Calculated elastic constant C33 and volume per atom of crystals that contain gallium

Calculations with SevenNet-l3i5 in SevenNet 0.13.0 give the elastic constant C33 and volume per atom of the 8 crystals that contain gallium listed below.

| crystal | C33 (GPa) | volume per atom (Å³) |
|---|---|---|
| Ga2In2Sb3P (R3m) | 72.2 | 30.53 |
| GaInSbAs (P3m1) | 74.6 | 29.67 |
| AlGaIn2Se6 (R3) | 92.3 | 24.22 |
| Ga4C (R-3m) | 92.8 | 19.59 |
| Ga2PtRh (P4/mmm) | 223.7 | 14.83 |
| GaBiO3 (P6_3/mmc) | 194.2 | 13.87 |
| ScGaO3 (P6_3cm) | 276.3 | 11.23 |
| Sc2GaN3 (P-3m1) | 372.2 | 10.94 |

Ga2In2Sb3P has the largest volume per atom in the table, 30.53 Å³, and Sc2GaN3 has the smallest, at 10.94 Å³. There is a tendency for the elastic constant C33 to be lower in crystals whose volume per atom is larger. Compare Ga2PtRh with GaBiO3: a larger volume per atom for Ga2PtRh (14.83 Å³ against 13.87 Å³) comes with a higher elastic constant C33 (223.7 GPa against 194.2 GPa). Among the 3 crystals that contain indium, the mean volume per atom is 28.14 Å³. The other crystals give a mean of 14.09 Å³.